## Calculated minimum direct gap, elastic constant C11 and bulk modulus of crystals of two elements

What follows is a table of 16 crystals of two elements with their minimum direct gap, elastic constant C11 and bulk modulus, each value calculated with LDA in CP2K.

```json
[
  {"crystal": "InSe", "structure": "P-6m2", "minimum direct gap (eV)": 0.2, "C11 (GPa)": 70.5, "bulk modulus (GPa)": 29.28},
  {"crystal": "SiSn", "structure": "wurtzite", "minimum direct gap (eV)": 0.3, "C11 (GPa)": 131.0, "bulk modulus (GPa)": 66.19},
  {"crystal": "AlAs", "structure": "Pa-3", "minimum direct gap (eV)": 0.4, "C11 (GPa)": 131.1, "bulk modulus (GPa)": 73.56},
  {"crystal": "Cu2O", "structure": "Pn-3m", "minimum direct gap (eV)": 0.6, "C11 (GPa)": 150.7, "bulk modulus (GPa)": 140.52},
  {"crystal": "SiGe", "structure": "wurtzite", "minimum direct gap (eV)": 0.6, "C11 (GPa)": 179.3, "bulk modulus (GPa)": 85.95},
  {"crystal": "BAs", "structure": "P-6m2", "minimum direct gap (eV)": 0.6, "C11 (GPa)": 356.0, "bulk modulus (GPa)": 61.66},
  {"crystal": "Sn3N4", "structure": "P6_3/m", "minimum direct gap (eV)": 0.6, "C11 (GPa)": 178.5, "bulk modulus (GPa)": 130.02},
  {"crystal": "ZnSe2", "structure": "Pa-3", "minimum direct gap (eV)": 0.7, "C11 (GPa)": 105.7, "bulk modulus (GPa)": 74.96},
  {"crystal": "CdTe", "structure": "wurtzite", "minimum direct gap (eV)": 0.7, "C11 (GPa)": 65.6, "bulk modulus (GPa)": 44.98},
  {"crystal": "ZnTe", "structure": "zinc blende", "minimum direct gap (eV)": 1.4, "C11 (GPa)": 78.2, "bulk modulus (GPa)": 55.30},
  {"crystal": "Si3C5", "structure": "P-43m", "minimum direct gap (eV)": 1.4, "C11 (GPa)": 492.1, "bulk modulus (GPa)": 259.52},
  {"crystal": "GaS", "structure": "P6_3/mmc", "minimum direct gap (eV)": 1.6, "C11 (GPa)": 125.7, "bulk modulus (GPa)": 38.93},
  {"crystal": "GaP", "structure": "zinc blende", "minimum direct gap (eV)": 1.8, "C11 (GPa)": 142.8, "bulk modulus (GPa)": 89.94},
  {"crystal": "Rb2Te", "structure": "antifluorite", "minimum direct gap (eV)": 2.1, "C11 (GPa)": 23.0, "bulk modulus (GPa)": 14.49},
  {"crystal": "SiS2", "structure": "P3_221", "minimum direct gap (eV)": 2.3, "C11 (GPa)": 56.5, "bulk modulus (GPa)": 40.78},
  {"crystal": "BN", "structure": "R3m", "minimum direct gap (eV)": 4.6, "C11 (GPa)": 911.4, "bulk modulus (GPa)": 139.88}
]
```

The bulk modulus follows the elastic constant C11 fairly well, in the sense that crystals whose elastic constant C11 is higher mostly have a higher bulk modulus too. An example that does not follow the pattern is BAs, whose elastic constant C11 of 356.0 GPa exceeds the 142.8 GPa of GaP, while the bulk modulus of BAs (61.66 GPa) is lower than that of GaP (89.94 GPa). A further case is InSe set against SiS2. Even though the elastic constant C11 of InSe (70.5 GPa) is higher than that of SiS2 (56.5 GPa), its bulk modulus is lower, at 29.28 GPa compared with 40.78 GPa for SiS2.